**Computed Debye temperature and elastic constant C33 for crystals of three elements**

This entry records the Debye temperature and elastic constant C33 of 14 crystals of three elements. The values came from PBE calculations run in VASP.

| crystal | elastic Debye temperature (K) | C33 (GPa) |
|---|---|---|
| LiYTe2 (R3m) | 99.5 | 22.9 |
| CdPbAs2 (P-4m2) | 172.9 | 54.9 |
| Pb5Te4S (I4/mmm) | 177.6 | 103.0 |
| MgSnTe2 (P4/mmm) | 229.6 | 103.8 |
| Ga2SbAs (P-4m2) | 275.4 | 83.6 |
| LiAgO (I4/mmm) | 294.4 | 90.4 |
| Mg2SeS (P-4m2) | 297.4 | 63.1 |
| Ti3PtS8 (R-3m) | 302.9 | 73.0 |
| LaAsO4 (I4_1/amd) | 358.4 | 248.9 |
| MoTeO6 (P4mm) | 640.2 | 325.4 |
| InAlN2 (P4/mmm) | 659.8 | 306.2 |
| ZrVN2 (P-6m2) | 667.6 | 560.2 |
| ZrHfBe10 (P6/mmm) | 742.0 | 277.3 |
| NaAlO2 (R-3m) | 793.3 | 255.2 |

Of the crystals in the table, ZrVN2 had the highest elastic constant C33 (560.2 GPa) and LiYTe2 the lowest elastic constant C33 (22.9 GPa). The table showed a tendency for the Debye temperature to be higher in crystals whose elastic constant C33 was higher. One case ran the other way: Pb5Te4S, with the higher elastic constant C33 (103.0 GPa against 63.1 GPa for Mg2SeS), had a Debye temperature of 177.6 K, lower than the 297.4 K of Mg2SeS. Mean elastic constant C33: 79.7 GPa for the 3 crystals that contain sulfur, 211.7 GPa for the others.